### Minimum direct gap, ionisation energy, electron affinity and surface energy across films with (110) faces

Here we report the minimum direct gap, ionisation energy, electron affinity and surface energy for 6 films with (110) faces, all calculated with PBE using ABINIT.

| crystal | crystal structure | film | minimum direct gap (eV) | ionisation energy (eV) | electron affinity (eV) | surface energy (J/m²) |
|---|---|---|---|---|---|---|
| BaTe(110) | rock salt | 7.5 Å | 0.89 | 3.6 | 2.712 | 0.54 |
| AlAs(110) | zinc blende | 4.1 Å | 2.12 | 5.6 | 3.687 | 0.57 |
| SnS(110) | Pnma | 7.6 Å | 1.12 | 5.2 | 4.055 | 0.28 |
| SiSe2(110) | I-42d | 10.6 Å | 1.95 | 6.2 | 4.214 | 0.45 |
| SiO2(110) | I-42d | 7.1 Å | 3.60 | 8.1 | 4.549 | 1.90 |
| CsRbPtCl6(110) | F-43m | 7.4 Å | 2.13 | 6.8 | 4.620 | 0.09 |

The ionisation energy and the minimum direct gap tend to rise together: a higher ionisation energy usually comes with a larger minimum direct gap. Compare SiSe2(110) with AlAs(110): SiSe2(110) has a higher ionisation energy (6.2 eV against 5.6 eV), and still its minimum direct gap is smaller (1.95 eV against 2.12 eV). The table's highest ionisation energy belongs to SiO2(110) (8.1 eV), its lowest to BaTe(110) (3.6 eV).